## Results for crystals of space group C2/m that contain oxygen: refractive index, mean nearest-neighbour distance, band gap and density

Below are refractive index, mean nearest-neighbour distance, band gap and density for 6 crystals of space group C2/m that contain oxygen. All numbers come from our own PBE calculations in VASP.

| crystal | long-wavelength refractive index | mean nearest-neighbour distance (Å) | band gap (eV) | density (g/cm³) |
|---|---|---|---|---|
| Zr3GeO8 | 2.3 | 2.00 | 2.151 | 5.4 |
| Sr2ScTaO6 | 2.2 | 2.12 | 3.367 | 6.1 |
| Na2LiRh3O6 | 2.6 | 2.14 | 1.207 | 5.9 |
| Ga2O3 | 2.0 | 1.89 | 1.992 | 5.7 |
| CaV2O6 | 1.9 | 1.79 | 2.684 | 2.8 |
| NaLi3C2O6 | 1.5 | 1.56 | 3.991 | 2.0 |

We see a general tendency for a larger band gap to go with a lower refractive index. Zr3GeO8 and Ga2O3 do not fit the tendency. With the larger band gap (2.151 eV against 1.992 eV), Zr3GeO8 still has the higher refractive index (2.3 against 2.0). Among these crystals, NaLi3C2O6 shows the largest band gap (3.991 eV), while Na2LiRh3O6 shows the smallest (1.207 eV). With PBE, volumes are usually a little larger than measured, so densities are a little too low.